The following values of density of states near the Fermi level, change in volume per atom, substitution energy and distance to the site's neighbours were calculated for 10 point defects in crystals that contain boron with PBE, using VASP.

| crystal | crystal structure | defect | DOS within 0.4 eV of the Fermi level (states/eV per atom) | change in volume (%) | substitution energy (eV) | mean distance to neighbours (Å) |
|---|---|---|---|---|---|---|
| Ga2InBP4 | P3m1 | Cd-doped, cell of 32 atoms | 0.08 | -0.899 | 0.44 | 2.49 |
| YB6 | Pm-3m | Hf-doped, cell of 56 atoms | 0.12 | 0.294 | 2.63 | 3.08 |
| YB2C2 | P4/mbm | N-doped, cell of 30 atoms | 0.18 | -0.090 | 3.42 | 1.54 |
| LaB4C2 | Amm2 | Zr-doped, cell of 28 atoms | 0.20 | -1.051 | 2.12 | 3.01 |
| YB2 | P6/mmm | C-doped, −1% biaxial strain in the (0001) plane, cell of 24 atoms | 0.32 | -0.161 | 0.50 | 1.86 |
| FeB4 | Pnnm | Mn-doped, cell of 40 atoms | 0.32 | 0.168 | -0.58 | 2.14 |
| Nb3B2 | P4/mbm | Hf-doped, cell of 30 atoms | 0.35 | 0.699 | 0.34 | 2.50 |
| LaAl2Ru2B | P4/mmm | Cu-doped, cell of 24 atoms | 0.48 | -0.126 | 1.74 | 2.09 |
| Mn2AlB2 | Cmmm | Br-doped, cell of 25 atoms | 0.68 | 13.415 | 8.24 | 2.21 |
| CeB6 | Pm-3m | Nd-doped, cell of 28 atoms | 0.75 | 0.065 | 0.00 | 3.02 |

Within this set, the distance to the site's neighbours does not follow the change in volume per atom in any clear way. Neutral defects are assumed throughout. The reference for exchanged atoms is the pure elements.